Below are the band gap and electronic permittivity of 6 crystals of two elements, as calculated using EV93 in VASP. All structures were first relaxed at the r2SCAN level. Unlike the other columns, the mean atomic mass is fixed by the formula and not calculated.

| crystal | band gap (eV) | mean atomic mass (u) | electronic relative permittivity |
|---|---|---|---|
| ZnS (wurtzite) | 2.9 | 48.7 | 5.263 |
| GeSe2 (I-42d) | 2.0 | 76.9 | 6.375 |
| ZnS (R3m) | 2.9 | 48.7 | 5.272 |
| CaF2 (Pnma) | 8.4 | 26.0 | 2.350 |
| ZnSe (wurtzite) | 2.0 | 72.2 | 6.227 |
| BaO (rock salt) | 2.5 | 76.7 | 4.013 |

At the top of the range for electronic permittivity is GeSe2, with 6.375. At the bottom is CaF2, with 2.350. The data suggest that the electronic permittivity is generally lower for crystals with a larger band gap. ZnS (R3m) and BaO are an exception: the band gap of ZnS (R3m) is larger (2.9 eV against 2.5 eV), but its electronic permittivity of 5.272 is higher than that of BaO (4.013). Splitting the table, the 3 crystals that contain zinc give a mean electronic permittivity of 5.587 and the others 4.246.